Lattice parameter c, lattice parameter b and mean nearest-neighbour distance across crystals of space group Pmn2_1 that contain sulfur

Below are lattice parameter c, lattice parameter b and mean nearest-neighbour distance of 8 crystals of space group Pmn2_1 that contain sulfur. The values come from LDA calculations run in VASP.

```
crystal  c (Å)  b (Å)  mean nearest-neighbour distance (Å)
TaSO     5.171  5.614                                2.103
IrWS     4.948  5.583                                2.332
CrCS     4.262  5.176                                1.790
NbIrS    5.109  5.150                                2.402
IrBiS    6.114  5.011                                2.464
IrSbS    6.008  4.890                                2.440
IrAsS    5.768  4.649                                2.348
IrPS     5.626  4.524                                2.234
```

At the top of the mean nearest-neighbour distance range is IrBiS with 2.464 Å. At the bottom is CrCS with 1.790 Å. Crystals with a larger mean nearest-neighbour distance mostly have a larger lattice parameter c as well. The tendency does not hold for IrWS and TaSO. Despite a larger mean nearest-neighbour distance (2.332 Å against 2.103 Å), IrWS has a smaller lattice parameter c, 4.948 Å against 5.171 Å. Comparing NbIrS with IrPS gives a further exception. With 2.402 Å, the mean nearest-neighbour distance of NbIrS is larger than the 2.234 Å of IrPS, but the lattice parameter c of NbIrS is smaller: 5.109 Å versus 5.626 Å. Down the group, mean nearest-neighbour distance rises at each step: IrPS 2.234 Å, IrAsS 2.348 Å, IrSbS 2.440 Å, IrBiS 2.464 Å.